### Calculated density, mean nearest-neighbour distance and formation energy: crystals that contain nickel

In SIESTA, we ran vdW-DF-cx calculations on 9 crystals that contain nickel. The table holds the resulting density, mean nearest-neighbour distance and formation energy.

```json
[
  {"crystal": "Na2NiO2 (P2_1/m)", "density (g/cm³)": 3.7, "mean nearest-neighbour distance (Å)": 2.0619, "formation energy (eV/atom)": -1.27},
  {"crystal": "Al3Ni2Cu3 (C2/m)", "density (g/cm³)": 6.6, "mean nearest-neighbour distance (Å)": 2.4135, "formation energy (eV/atom)": -0.28},
  {"crystal": "NiCuSn8 (C222)", "density (g/cm³)": 7.6, "mean nearest-neighbour distance (Å)": 2.7344, "formation energy (eV/atom)": -0.05},
  {"crystal": "Zn3In2Ni3 (Pmm2)", "density (g/cm³)": 8.7, "mean nearest-neighbour distance (Å)": 2.5471, "formation energy (eV/atom)": -0.04},
  {"crystal": "NiCu6Pt (Fm-3m)", "density (g/cm³)": 11.1, "mean nearest-neighbour distance (Å)": 2.5572, "formation energy (eV/atom)": -0.03},
  {"crystal": "Al3In3Ni2 (P2/m)", "density (g/cm³)": 6.4, "mean nearest-neighbour distance (Å)": 2.6255, "formation energy (eV/atom)": 0.05},
  {"crystal": "InNiCuAg (Pmmm)", "density (g/cm³)": 9.7, "mean nearest-neighbour distance (Å)": 2.6597, "formation energy (eV/atom)": 0.06},
  {"crystal": "NiCu4Ag2 (I4mm)", "density (g/cm³)": 9.7, "mean nearest-neighbour distance (Å)": 2.5138, "formation energy (eV/atom)": 0.07},
  {"crystal": "Ni3Au3Sn2 (Amm2)", "density (g/cm³)": 13.2, "mean nearest-neighbour distance (Å)": 2.6811, "formation energy (eV/atom)": 0.07}
]
```

With 13.2 g/cm³, the density of Ni3Au3Sn2 is the highest in this table. The density of Na2NiO2, 3.7 g/cm³, is the lowest. As a tendency, a crystal with a higher density also has a higher formation energy. NiCuSn8 and Al3In3Ni2 go against this tendency. The density is 7.6 g/cm³ for NiCuSn8 and 6.4 g/cm³ for Al3In3Ni2, so it is higher for NiCuSn8, but the formation energy of NiCuSn8 is lower: -0.05 eV/atom compared with 0.05 eV/atom.